## Calculated substitution energy, distance to the site's neighbours and change in volume per atom: point defects in crystals that contain tin

The following 6 point defects in crystals that contain tin are listed with their substitution energy, distance to the site's neighbours and change in volume per atom, as calculated in MACE 0.3.16 with MACE-MPA-0.

| crystal | crystal structure | defect | substitution energy (eV) | mean distance to neighbours (Å) | change in volume (%) |
|---|---|---|---|---|---|
| Sn4As3P | Pm-3m | Se-doped, cell of 32 atoms | -0.958 | 2.975 | 1.42 |
| ZnSnAs2 | I-42d | Se-doped, cell of 32 atoms | -0.332 | 2.678 | 0.26 |
| Cu2ZnSnS4 | I-42m | Hf-doped, cell of 32 atoms | -2.731 | 2.422 | -0.10 |
| BaZnSnSb2 | Cmc2_1 | Se-doped, cell of 30 atoms | -0.881 | 3.216 | -0.12 |
| Cu5Au3Sn8 | P2/m | In-doped, cell of 32 atoms | -0.036 | 2.835 | -0.16 |
| SiSn | P3m1 | As-doped, cell of 24 atoms | -0.080 | 2.563 | -1.92 |

Change in volume per atom and substitution energy tend to move in opposite directions: where change in volume per atom is larger, substitution energy is mostly lower. The tendency does not hold for Se-doped Sn4As3P and Hf-doped Cu2ZnSnS4. Although the change in volume per atom of Se-doped Sn4As3P (1.42 %) is larger than that of Hf-doped Cu2ZnSnS4 (-0.10 %), its substitution energy (-0.958 eV) is higher than that of Hf-doped Cu2ZnSnS4 (-2.731 eV). Of the crystals listed, Se-doped Sn4As3P has the largest change in volume per atom and As-doped SiSn the smallest. Charge state: neutral. Reference for atoms added or removed: the pure elements.